Calculated band gaps of crystals that contain carbon

Here we collect the band gaps of 13 crystals that contain carbon. The values come from calculations with HSE06, run in the unnamed plane-wave code. Before these calculations, the structures were relaxed with a different method, PBEsol. The mean atomic mass comes from the chemical formula, not from the calculations.

| crystal | mean atomic mass (u) | band gap (eV) |
|---|---|---|
| LuRh3C (Pm-3m) | 99.1 | 0.000 |
| In4TeSeC2 (R3m) | 86.2 | 0.229 |
| In2CS (P3m1) | 68.4 | 0.473 |
| Si3GePbC5 (R3m) | 42.4 | 0.861 |
| CrMoC2S2 (P2/m) | 39.3 | 0.000 |
| ZrSiC2 (P6_3mc) | 35.8 | 1.269 |
| Si4GeC (P-1) | 32.8 | 1.057 |
| TiC (zinc blende) | 29.9 | 1.100 |
| Si11C (P3m1) | 26.7 | 0.000 |
| SiC (wurtzite) | 20.0 | 3.160 |
| Na2CO3 (C2/m) | 17.7 | 5.920 |
| MgCO3 (R-3c) | 16.9 | 7.130 |
| CO2 (P2_1/c) | 14.7 | 8.562 |

- The band gap tends to fall as the mean atomic mass rises. When the mean atomic mass is higher, the band gap is mostly smaller.
- Si3GePbC5 and Si11C go against this trend. Si3GePbC5 has the higher mean atomic mass of the two, 42.4 u against 26.7 u. Yet its band gap is larger: 0.861 eV against 0.000 eV.
- A mean band gap of 7.204 eV holds for the 3 crystals that contain oxygen. The other crystals have a mean band gap of 0.815 eV.